Band gap, lattice parameter c, lattice parameter b and volume per atom of selected crystals of space group P2 that contain silicon

Using SIESTA at the PBEsol level, the band gap, lattice parameter c, lattice parameter b and volume per atom were obtained for 8 crystals of space group P2 that contain silicon. They are listed below.

| crystal | band gap (eV) | c (Å) | b (Å) | volume per atom (Å³) |
|---|---|---|---|---|
| ZrTaMoSi6 | 0.0 | 4.785 | 6.592 | 14.543 |
| ZrTaNbSi6 | 0.0 | 4.816 | 6.664 | 14.923 |
| SiGe2SnO8 | 1.7 | 4.864 | 5.390 | 9.676 |
| SiGe2PbO8 | 0.7 | 4.931 | 5.444 | 10.102 |
| SiGeSnO6 | 2.6 | 5.455 | 6.007 | 17.250 |
| ZrSiGeO6 | 4.4 | 5.657 | 6.142 | 18.325 |
| HfSiSnO6 | 3.3 | 5.727 | 6.309 | 19.890 |
| ZrHfSiO6 | 4.8 | 5.727 | 6.382 | 20.627 |

On the whole, the lattice parameter c is larger where the band gap is larger. SiGe2SnO8 and SiGe2PbO8 go against this: SiGe2SnO8 has the larger band gap (1.7 eV against 0.7 eV), yet its lattice parameter c is smaller (4.864 Å against 4.931 Å).